Calculations with r2SCAN+rVV10, carried out in VASP, provide the maximum atomic spin moments of the 12 crystals that contain tellurium listed in the table below. The calculations were performed on crystal structures that had first been relaxed with PBE+D3(BJ). The mean atomic mass requires no calculation. It is obtained from the formula of each crystal.

\begin{tabular}{lrrr}
\hline
crystal & structure & max. spin moment of an atom (μB) & mean atomic mass (u) \\
\hline
CrGeTe3 & R-3 & 3.26 & 101.5 \\
MnBi2Te2Se2 & R-3m & 4.32 & 126.6 \\
VMoTe2SeS & P3m1 & 1.04 & 85.5 \\
Fe4Te3Se & P4mm & 2.56 & 85.6 \\
V2TeS3 & Imm2 & 1.15 & 54.3 \\
MnBiSbTe4 & R3m & 4.32 & 128.0 \\
VSnTe4 & P-3m1 & 1.94 & 113.3 \\
VBiTe4 & P-6m2 & 1.32 & 128.4 \\
V2Te2SeS & P3m1 & 1.05 & 78.0 \\
ReMoTeS3 & P3m1 & 0.71 & 84.3 \\
VGaTe4 & P-6m2 & 1.54 & 105.2 \\
MnBi2Te2Se2 & R3m & 4.37 & 126.6 \\
\hline
\end{tabular}

The largest maximum atomic spin moment in the table belongs to MnBi2Te2Se2 (R3m), at 4.37 μB, while the smallest is that of ReMoTeS3, at 0.71 μB. In most cases, a larger maximum atomic spin moment is accompanied by a higher mean atomic mass. CrGeTe3 departs from this tendency: its maximum atomic spin moment is larger than that of VBiTe4 (3.26 μB against 1.32 μB), yet its mean atomic mass is lower (101.5 u against 128.4 u). Among the 3 crystals that contain manganese, the maximum atomic spin moment averages 4.34 μB, whereas the remaining crystals average 1.62 μB.